Using VASP 6.6.1 at the r2SCAN level, we have calculated the density and lattice parameter a of 6 crystals of space group I2_12_12_1 that contain carbon. The results are collected in the table below.

| crystal | density (g/cm³) | a (Å) |
|---|---|---|
| BePbTeC | 6.1 | 4.543 |
| BeSnTeC | 5.7 | 5.162 |
| BeGeTeC | 5.4 | 4.955 |
| TiBeTeC | 4.5 | 4.705 |
| SiC | 3.0 | 4.378 |
| MgZnC2N4 | 2.6 | 5.503 |

The largest lattice parameter a in the table belongs to MgZnC2N4 (5.503 Å), and the smallest to SiC (4.378 Å). The data provide no clear evidence of a correlation between the density and the lattice parameter a. The series BeGeTeC 4.955 Å, BeSnTeC 5.162 Å, BePbTeC 4.543 Å differs only in one element, taken from successive rows of the same group, yet shows no monotonic trend in the lattice parameter a.